## Calculated density and volume per atom of crystals that contain zirconium

The table below lists the density and volume per atom of 7 crystals that contain zirconium, as calculated with PBE in the unnamed plane-wave code. The column for mean atomic mass is included for comparison. It is fixed by the formula rather than obtained from the calculations.

| crystal | structure | density (g/cm³) | volume per atom (Å³) | mean atomic mass (u) |
|---|---|---|---|---|
| BaZr2O5 | Cmmm | 5.67 | 14.6 | 50 |
| Zr3S2 | R-3c | 5.66 | 19.8 | 68 |
| ZrGa2Se2 | P6/mmm | 5.62 | 23.0 | 78 |
| Zr2SeS2 | P4/mmm | 4.57 | 23.7 | 65 |
| KZr2 | fluorite | 4.01 | 30.6 | 74 |
| Zr2TiS4 | P6/mmm | 3.84 | 22.1 | 51 |
| ZrInS3 | P4/mmm | 3.81 | 26.3 | 60 |

As a rule, though not always, the crystals whose volume per atom is larger are those whose density is lower. The tendency has exceptions. One is Zr2SeS2, which has a larger volume per atom than Zr2TiS4 (23.7 Å³ against 22.1 Å³) but a density of 4.57 g/cm³, higher than the 3.84 g/cm³ of Zr2TiS4. Zr2SeS2 outweighs Zr2TiS4 in density despite having more room per atom, because its mean atomic mass of 65 u exceeds that of Zr2TiS4, 51 u, and density is the ratio of mean atomic mass to volume per atom. The highest density in the table belongs to BaZr2O5, at 5.67 g/cm³, and the lowest to ZrInS3, at 3.81 g/cm³.